Volume per atom and density of crystals that contain osmium

Listed here are 9 crystals that contain osmium with their volume per atom and density. The values come from calculations with PBE, run in VASP.

```
crystal	volume per atom (Å³)	density (g/cm³)
Os3ReC (Pm-3m)	13.2	19.33
BeOs3 (Cu3Au type)	13.4	17.98
ZrOs3 (P6_3/mmc)	15.9	17.31
Os2Bi (cubic Laves)	18.9	17.31
CuOs2 (P6/mmm)	14.3	17.17
BaOs3 (Cu3Au type)	18.9	15.55
OsTe (I4mm)	20.4	12.93
NbOs2Te3 (P-3m1)	20.2	11.76
LaRu2OsSi2 (P4/mmm)	20.4	7.96
```

A larger volume per atom goes, on the whole, with a lower density. Compared with CuOs2, Os2Bi has a larger volume per atom, 18.9 Å³ against 14.3 Å³. Even so, its density of 17.31 g/cm³ is higher than that of CuOs2, 17.17 g/cm³.